**Table of mean nearest-neighbour distance and electron affinity for films that contain arsenic**

Here we look at 7 films that contain arsenic. Their mean nearest-neighbour distance and electron affinity were calculated in SIESTA 5.4.2 with WC, and the table below shows the results.

```
crystal	crystal structure	film	mean nearest-neighbour distance (Å)	electron affinity (eV)
In3As2N(100)	Imm2	4.0 Å	2.274	3.586
Al3As2P(010)	Imm2	11.9 Å	2.405	4.273
GaInAsP(11-20)	R3m	4.0 Å	2.410	3.543
GaAs(110)	zinc blende	4.0 Å	2.419	3.541
AlInAs2(11-20)	R3m	4.2 Å	2.479	3.563
In2SbAs(11-20)	R3m	4.4 Å	2.671	3.560
BaAgAs(11-20)	P6_3/mmc	4.6 Å	2.787	2.179
```

As a rule, though not without exceptions, the crystals whose mean nearest-neighbour distance is larger are those whose electron affinity is smaller. Contrary to this tendency, AlInAs2(11-20) has a larger mean nearest-neighbour distance than GaInAsP(11-20) (2.479 Å against 2.410 Å), while its electron affinity is larger (3.563 eV against 3.543 eV). Another counterexample is found in In2SbAs(11-20) and GaAs(110), since In2SbAs(11-20) has the larger mean nearest-neighbour distance of the two (2.671 Å, compared with 2.419 Å for GaAs(110)) and yet its electron affinity, 3.560 eV, is larger than the 3.541 eV of GaAs(110).